Young's modulus, Poisson's ratio and lattice parameter a in crystals with the cubic perovskite structure that contain fluorine

Calculations with PBE, performed in SIESTA, provide the Young's modulus, Poisson's ratio and lattice parameter a of 6 crystals with the cubic perovskite structure that contain fluorine, which are shown in the table. The mean atomic mass is not a result of the calculations. It follows directly from the chemical formula.

\begin{tabular}{lrrrr}
\hline
crystal & mean atomic mass (u) & Young's modulus (GPa) & Poisson's ratio & a (Å) \\
\hline
CsMnF3 & 49 & 79.33 & 0.30 & 4.3453 \\
KPdF3 & 41 & 55.41 & 0.38 & 4.2837 \\
KMnF3 & 30 & 85.56 & 0.31 & 4.2182 \\
KNiF3 & 31 & 95.82 & 0.29 & 4.0631 \\
KZnF3 & 32 & 108.48 & 0.29 & 4.1320 \\
KCoF3 & 31 & 82.74 & 0.32 & 4.0904 \\
\hline
\end{tabular}

As a rule, though not without exceptions, the crystals whose Young's modulus is higher are those whose Poisson's ratio is lower. A case that does not fit is that of KMnF3 and CsMnF3. The Young's modulus is 85.56 GPa for KMnF3 and 79.33 GPa for CsMnF3, and the Poisson's ratio is 0.31 and 0.30, so the crystal with the higher Young's modulus here has the higher Poisson's ratio.